**Results for crystals of space group Pmma: mean nearest-neighbour distance and density**

For 8 crystals of space group Pmma, the table lists mean nearest-neighbour distance and density. These are calculated values, obtained with r2SCAN in VASP 6.6.1. The mean atomic mass follows from the formula alone and needs no calculation of this kind.

| crystal | mean atomic mass (u) | mean nearest-neighbour distance (Å) | density (g/cm³) |
|---|---|---|---|
| BaSrTi2O6 | 41.7 | 2.131 | 5.6 |
| TiNbSi4 | 42.2 | 2.502 | 4.8 |
| HfTiO4 | 48.4 | 1.983 | 6.4 |
| IrMoO5 | 52.6 | 1.904 | 7.6 |
| Li2BiSbS4 | 59.1 | 2.675 | 4.7 |
| LaSc | 91.9 | 3.424 | 4.9 |
| InAg | 111.3 | 2.934 | 9.1 |
| OsRe | 188.2 | 2.694 | 21.8 |

LaSc has the largest mean nearest-neighbour distance in the table, at 3.424 Å, and IrMoO5 the smallest, at 1.904 Å. On the whole, crystals with a higher mean atomic mass also have a larger mean nearest-neighbour distance, though not without exceptions. IrMoO5 has a higher mean atomic mass than BaSrTi2O6 (52.6 u against 41.7 u), but its mean nearest-neighbour distance, 1.904 Å, is smaller than that of BaSrTi2O6, 2.131 Å.